**Computed values: ionisation energy, mean nearest-neighbour distance and minimum direct gap of films with (100) faces**

In this example, Quantum ESPRESSO and PBEsol were used to calculate the ionisation energy, mean nearest-neighbour distance and minimum direct gap for 10 films with (100) faces, and the results are collected in the table below.

```
crystal        crystal structure    film  ionisation energy (eV)  mean nearest-neighbour distance (Å)  minimum direct gap (eV)
PbCl2(100)                  Pnma  15.1 Å                   5.720                               2.7942                     2.94
Cd5Te4Se(100)              I-4m2   4.5 Å                   5.370                               2.6965                     1.72
Ga3Sb2As(100)              I-4m2   8.4 Å                   4.566                               2.5440                     0.42
HfO2(100)               P4_2/nmc   7.1 Å                   5.790                               2.0073                     3.83
HfTiO4(100)                 C2/m  15.2 Å                   5.996                               1.9406                     2.52
ZrTiO4(100)                 C2/m   6.1 Å                   7.640                               1.8925                     3.70
TaNbO5(100)               Pmn2_1   9.6 Å                   6.213                               1.8731                     2.18
LaBC(100)                   I4mm   8.0 Å                   1.960                               1.8351                     0.38
SiGeO4(100)                 Cmmm  12.1 Å                   8.057                               1.7686                     2.86
SiO2(100)               P4_12_12   7.6 Å                   8.008                               1.6232                     5.65
```

Among these crystals, SiO2(100) has the largest minimum direct gap (5.65 eV). The smallest value, 0.38 eV, is found for LaBC(100). As a general pattern, the ionisation energy tends to be higher where the minimum direct gap is larger. Some crystals may not follow it. Not every pair follows it. Compare PbCl2(100) and TaNbO5(100): the minimum direct gap of PbCl2(100) is 2.94 eV, that of TaNbO5(100) is 2.18 eV, but for the ionisation energy we find 5.720 eV for PbCl2(100) and 6.213 eV for TaNbO5(100), so the ionisation energy of PbCl2(100) is lower. The 6 crystals that contain oxygen have a mean minimum direct gap of 3.46 eV. For the others, the mean is 1.36 eV.